**Table of crystals of space group Fm-3m that contain arsenic with densities**

For 6 crystals of space group Fm-3m that contain arsenic I calculated the densities with r2SCAN, using GPAW, and collected the results in the table below. The mean atomic mass column needs no calculation at all, since the formula fixes it.

```
crystal     mean atomic mass (u)  density (g/cm³)
AsF3                       32.98             5.65
Ba6BiAsN2                 113.59             5.62
Cs2AgAsBr6                 92.80             4.66
Li3As                      23.94             2.75
Na3As                      35.97             2.69
K2NaAsCl6                  38.88             2.37
```

Of all the entries, K2NaAsCl6 has the lowest density (2.37 g/cm³), while AsF3 has the highest (5.65 g/cm³). Sorting by mean atomic mass doesn't put the density values in any recognisable order for this table.